The following data cover 14 crystals of space group R-3c. For each crystal they give the formation energy, volume per atom and lattice parameter c, calculated with HSE06 in VASP 6.6.1.

```json
[
  {"crystal": "TlPbBr3", "formation energy (eV/atom)": -1.01, "volume per atom (Å³)": 38.963, "c (Å)": 19.83},
  {"crystal": "In2S3", "formation energy (eV/atom)": -0.62, "volume per atom (Å³)": 22.117, "c (Å)": 17.66},
  {"crystal": "SrZrO3", "formation energy (eV/atom)": -3.46, "volume per atom (Å³)": 13.893, "c (Å)": 14.18},
  {"crystal": "SrHfO3", "formation energy (eV/atom)": -3.55, "volume per atom (Å³)": 13.572, "c (Å)": 14.08},
  {"crystal": "LaScO3", "formation energy (eV/atom)": -3.71, "volume per atom (Å³)": 13.279, "c (Å)": 13.87},
  {"crystal": "SrSnO3", "formation energy (eV/atom)": -2.31, "volume per atom (Å³)": 13.258, "c (Å)": 13.91},
  {"crystal": "In2O3", "formation energy (eV/atom)": -1.65, "volume per atom (Å³)": 12.736, "c (Å)": 14.59},
  {"crystal": "TaAgO3", "formation energy (eV/atom)": -2.12, "volume per atom (Å³)": 12.152, "c (Å)": 13.76},
  {"crystal": "SrTiO3", "formation energy (eV/atom)": -3.32, "volume per atom (Å³)": 11.840, "c (Å)": 13.50},
  {"crystal": "LaGaO3", "formation energy (eV/atom)": -2.85, "volume per atom (Å³)": 11.771, "c (Å)": 13.32},
  {"crystal": "AlBiO3", "formation energy (eV/atom)": -2.10, "volume per atom (Å³)": 10.670, "c (Å)": 12.91},
  {"crystal": "ScAlO3", "formation energy (eV/atom)": -3.37, "volume per atom (Å³)": 9.419, "c (Å)": 12.46},
  {"crystal": "CdSiO3", "formation energy (eV/atom)": -1.97, "volume per atom (Å³)": 9.171, "c (Å)": 12.42},
  {"crystal": "Al2O3", "formation energy (eV/atom)": -3.20, "volume per atom (Å³)": 8.469, "c (Å)": 12.98}
]
```

TlPbBr3 shows the largest lattice parameter c in the table, with 19.83 Å. CdSiO3 lies at the other end, with 12.42 Å. In most cases, a larger lattice parameter c goes with a larger volume per atom. One exception concerns In2O3 and SrHfO3. Of the two, In2O3 has the larger lattice parameter c, at 14.59 Å compared with 14.08 Å. Its volume per atom of 12.736 Å³ is nevertheless smaller than the 13.572 Å³ found for SrHfO3. In the series SrTiO3 13.50 Å, SrZrO3 14.18 Å, SrHfO3 14.08 Å, one element moves down a group while the rest stays fixed. The lattice parameter c does not change in one direction along it.